**Calculated mean nearest-neighbour distance, electron affinity and band gap of films that contain indium**

Listed below are the mean nearest-neighbour distance, electron affinity and band gap of 6 films that contain indium, as calculated with PBEsol in GPAW.

| crystal | crystal structure | film | mean nearest-neighbour distance (Å) | electron affinity (eV) | band gap (eV) |
|---|---|---|---|---|---|
| InP(110) | zinc blende | 6.2 Å | 2.526 | 4.696 | 0.5 |
| InTe(010) | C2/m | 4.4 Å | 2.829 | 4.378 | 0.8 |
| InBAs2(11-20) | P3m1 | 7.5 Å | 2.195 | 4.300 | 0.4 |
| InAs(10-10) | wurtzite | 11.1 Å | 2.603 | 4.292 | 0.6 |
| GaInTe5(100) | I-4 | 7.9 Å | 2.669 | 4.138 | 1.2 |
| InSb(11-20) | wurtzite | 9.2 Å | 2.794 | 3.792 | 1.0 |

The largest band gap in the table is found for GaInTe5(100) (1.2 eV), and the smallest band gap for InBAs2(11-20) (0.4 eV). A broad positive relation between band gap and mean nearest-neighbour distance is seen: the crystals with a larger band gap mostly show a larger mean nearest-neighbour distance. One deviation is seen for GaInTe5(100) compared with InTe(010): the band gap is larger for GaInTe5(100) (1.2 eV) than for InTe(010) (0.8 eV), whereas the mean nearest-neighbour distance of GaInTe5(100) (2.669 Å) is smaller than that of InTe(010) (2.829 Å).